### Calculated change in volume per atom and distance to the site's neighbours of point defects in crystals that contain sulfur

In this example we look at 19 point defects in crystals that contain sulfur. For each of them the table gives the change in volume per atom and distance to the site's neighbours, all calculated with PET-OMat-S using UPET.

```json
[
  {"crystal": "ZnS", "crystal structure": "R3m", "defect": "16.7% Ga", "change in volume (%)": 3.62, "mean distance to neighbours (Å)": 2.496},
  {"crystal": "Zn6Te3SeS2", "crystal structure": "P31m", "defect": "Ga-doped, cell of 36 atoms", "change in volume (%)": 1.00, "mean distance to neighbours (Å)": 2.644},
  {"crystal": "Ir3S8", "crystal structure": "R-3", "defect": "N-doped, cell of 33 atoms", "change in volume (%)": -1.77, "mean distance to neighbours (Å)": 2.029},
  {"crystal": "Sn2Pb5Se3S4", "crystal structure": "Imm2", "defect": "25% P", "change in volume (%)": -1.37, "mean distance to neighbours (Å)": 2.925},
  {"crystal": "KLuS2", "crystal structure": "R-3m", "defect": "25% Sr", "change in volume (%)": -3.56, "mean distance to neighbours (Å)": 3.061},
  {"crystal": "Rb2TeS", "crystal structure": "P3", "defect": "Bi-doped, cell of 36 atoms", "change in volume (%)": 1.01, "mean distance to neighbours (Å)": 2.544},
  {"crystal": "ZnAg2SnS4", "crystal structure": "I-42m", "defect": "V-doped, cell of 32 atoms", "change in volume (%)": -2.09, "mean distance to neighbours (Å)": 2.234},
  {"crystal": "Pb8SeS7", "crystal structure": "P2/m", "defect": "12.5% Sb", "change in volume (%)": -0.48, "mean distance to neighbours (Å)": 2.876},
  {"crystal": "SnPbTeS", "crystal structure": "R3m", "defect": "25% Cl", "change in volume (%)": -0.63, "mean distance to neighbours (Å)": 3.228},
  {"crystal": "Zn5SeS4", "crystal structure": "R3m", "defect": "25% P", "change in volume (%)": 0.51, "mean distance to neighbours (Å)": 2.394},
  {"crystal": "NaTa2AgS6", "crystal structure": "C2/m", "defect": "Hf-doped, cell of 30 atoms", "change in volume (%)": 1.03, "mean distance to neighbours (Å)": 2.633},
  {"crystal": "PbSnS2", "crystal structure": "Pmmm", "defect": "Cl-doped, cell of 24 atoms", "change in volume (%)": 2.40, "mean distance to neighbours (Å)": 3.126},
  {"crystal": "AlInS3", "crystal structure": "R32", "defect": "Ge-doped, cell of 30 atoms", "change in volume (%)": -0.72, "mean distance to neighbours (Å)": 2.593},
  {"crystal": "MnS2", "crystal structure": "Pa-3", "defect": "12.5% Fe", "change in volume (%)": -0.57, "mean distance to neighbours (Å)": 2.273},
  {"crystal": "Cd3HgSe2S2", "crystal structure": "P3m1", "defect": "Cu-doped, cell of 32 atoms", "change in volume (%)": -2.09, "mean distance to neighbours (Å)": 2.450},
  {"crystal": "CdHgS2", "crystal structure": "P3m1", "defect": "Cl-doped, cell of 36 atoms", "change in volume (%)": 1.17, "mean distance to neighbours (Å)": 2.917},
  {"crystal": "Pb6Te2Se3S", "crystal structure": "C2/m", "defect": "16.7% Cl", "change in volume (%)": 0.99, "mean distance to neighbours (Å)": 3.259},
  {"crystal": "Cd3SeS2", "crystal structure": "I-4m2", "defect": "Br-doped, cell of 30 atoms", "change in volume (%)": 1.26, "mean distance to neighbours (Å)": 2.905},
  {"crystal": "Mg3TeS2", "crystal structure": "P3m1", "defect": "Al-doped, cell of 24 atoms", "change in volume (%)": -0.70, "mean distance to neighbours (Å)": 2.551}
]
```

- If we sort the table by change in volume per atom, ZnS with 16.7% Ga comes out on top with 3.62 %, and KLuS2 with 25% Sr sits at the bottom with -3.56 %.
- It is worth checking whether the distance to the site's neighbours and the change in volume per atom are related, but in this table there is no clear connection between them.
- ZnS with 16.7% Ga and Cu-doped Cd3HgSe2S2 are close in distance to the site's neighbours, at 2.496 Å and 2.450 Å, but they differ clearly in change in volume per atom, which is 3.62 % for ZnS with 16.7% Ga and -2.09 % for Cu-doped Cd3HgSe2S2.